Films with (11-20) faces that contain tellurium and their work function and density of states near the Fermi level

The table below lists the work function and density of states near the Fermi level of 11 films with (11-20) faces that contain tellurium, calculated with PBEsol in GPAW 26.7.0.

\begin{tabular}{lrrrr}
\hline
crystal & crystal structure & film & work function (eV) & DOS within 0.2 eV of the Fermi level (states/eV per atom) \\
\hline
PtTeSe(11-20) & P3m1 & 9.9 Å & 4.77 & 0.3 \\
CdSnTe2(11-20) & R-3m & 6.5 Å & 4.58 & 0.3 \\
CrAgTeSe(11-20) & R3m & 8.6 Å & 5.08 & 0.4 \\
AgSbTe2(11-20) & R-3m & 6.4 Å & 4.62 & 0.4 \\
PdPtTe2(11-20) & P-3m1 & 6.3 Å & 4.71 & 0.5 \\
NiTe2(11-20) & CdI2 type & 9.6 Å & 4.70 & 0.6 \\
NiTeSe(11-20) & P3m1 & 7.4 Å & 4.82 & 0.6 \\
NiTe(11-20) & – & 8 Å, Te at the surface & 4.63 & 0.6 \\
Ni2TeS(11-20) & – & 8 Å, S at the surface & 5.18 & 0.7 \\
PtTe(11-20) & R-3m & 6.0 Å & 4.65 & 0.7 \\
Fe2TeSe(11-20) & P-6m2 & 7.8 Å & 4.48 & 1.1 \\
\hline
\end{tabular}

No clear connection between density of states near the Fermi level and work function appears in these data. For work function, the extremes are Ni2TeS(11-20) with 5.18 eV and Fe2TeSe(11-20) with 4.48 eV.